**Results for crystals of space group R-3m that contain sulfur: lattice parameter a and basal-plane lattice thermal conductivity at 300 K**

Runs in UPET with PET-OMat-S gave the lattice parameter a and basal-plane lattice thermal conductivity at 300 K of the 7 crystals of space group R-3m that contain sulfur listed in the table. The column for mean atomic mass came from the chemical formula alone, not from any calculation.

| crystal | mean atomic mass (u) | a (Å) | basal-plane lattice thermal conductivity at 300 K (W/(m K)) |
|---|---|---|---|
| LiScS2 | 29.00 | 3.695 | 5.23 |
| KYS2 | 48.03 | 4.053 | 5.14 |
| Mg2SeS | 39.91 | 3.794 | 4.52 |
| KLaS2 | 60.53 | 4.297 | 3.77 |
| NaInS2 | 50.48 | 3.855 | 2.43 |
| RbBiS2 | 89.64 | 4.193 | 1.44 |
| InTlS2 | 95.83 | 3.918 | 1.07 |

The basal-plane lattice thermal conductivity at 300 K was highest for LiScS2 (5.23 W/(m K)) and lowest for InTlS2 (1.07 W/(m K)). Crystals with a higher mean atomic mass mostly had a lower basal-plane lattice thermal conductivity at 300 K. Against this tendency, the basal-plane lattice thermal conductivity at 300 K of KYS2 (5.14 W/(m K)) was higher than that of Mg2SeS (4.52 W/(m K)), even though KYS2 had the higher mean atomic mass (48.03 u against 39.91 u).